### Calculated mean nearest-neighbour distance and density of crystals of space group P-62m that contain copper

For 10 crystals of space group P-62m that contain copper, I calculated the mean nearest-neighbour distance and density with PET-OMat-S in UPET 0.3.1. The results are in the table below. The column for mean atomic mass requires no calculation, since it follows from the formula.

| crystal | mean nearest-neighbour distance (Å) | density (g/cm³) | mean atomic mass (u) |
|---|---|---|---|
| HfCuSn | 2.728 | 10.7 | 120.2 |
| TbInCu | 2.850 | 8.8 | 112.4 |
| Hf3Cu4Ge2 | 2.538 | 11.0 | 103.9 |
| CuRhAs | 2.491 | 9.1 | 80.5 |
| CuPdP | 2.398 | 8.1 | 67.0 |
| Cu2Ge | 2.537 | 8.2 | 66.6 |
| YAlCu | 2.735 | 5.2 | 59.8 |
| AlCu5 | 2.582 | 7.8 | 57.5 |
| K5CuSe3 | 2.906 | 2.5 | 55.1 |
| FeCuP | 2.288 | 7.0 | 50.1 |

In the table, Hf3Cu4Ge2 has the highest density and K5CuSe3 the lowest density, with values of 11.0 g/cm³ and 2.5 g/cm³ respectively. There is a general tendency for the density to be higher where the mean atomic mass is higher. This does not hold for HfCuSn and Hf3Cu4Ge2. The mean atomic mass of HfCuSn is higher, at 120.2 u against 103.9 u, but its density is lower, at 10.7 g/cm³ against 11.0 g/cm³. The lower density of HfCuSn compared with Hf3Cu4Ge2 comes from the space its atoms occupy. Each takes up 18.7 Å³ on average, against 15.7 Å³, and this outweighs their greater mass.